Band gap, volume per atom, density of states near the Fermi level and formation energy of crystals that contain oxygen

For 10 crystals that contain oxygen, the band gap, volume per atom, density of states near the Fermi level and formation energy were calculated with LDA using CP2K 2026.2, and the results are collected below.

| crystal | structure | band gap (eV) | volume per atom (Å³) | DOS within 0.2 eV of the Fermi level (states/eV per atom) | formation energy (eV/atom) |
|---|---|---|---|---|---|
| La3InO | Pm-3m | 0.000 | 25.016 | 0.5 | −1.5607 |
| TiAlO3 | R3c | 0.000 | 9.197 | 0.5 | −3.2009 |
| MoGeO4 | Cmmm | 0.000 | 9.931 | 0.4 | −2.0186 |
| InCuO2 | P4mm | 0.000 | 11.499 | 0.3 | −0.9082 |
| LaCuO3 | R-3c | 0.000 | 11.131 | 0.3 | −2.2987 |
| CdGeI2O2 | Pmm2 | 0.000 | 21.177 | 0.2 | −1.0193 |
| KYCu2O4 | Amm2 | 0.000 | 12.721 | 0.2 | −1.7547 |
| Sn2Sb2O5 | P-3m1 | 0.000 | 15.363 | 0.1 | −0.9245 |
| Mg2ZnHgO4 | P4/mmm | 0.000 | 10.978 | 0.1 | −1.7279 |
| Mg2ZnGeO4 | P4/mmm | 0.000 | 10.329 | 0.1 | −1.9363 |

In general, where the formation energy is higher, the volume per atom is larger too, with some exceptions. InCuO2 and La3InO go against this: InCuO2 has a formation energy of −0.9082 eV/atom and La3InO one of −1.5607 eV/atom, but the volume per atom is 11.499 Å³ for InCuO2 and 25.016 Å³ for La3InO, so that of InCuO2 is smaller.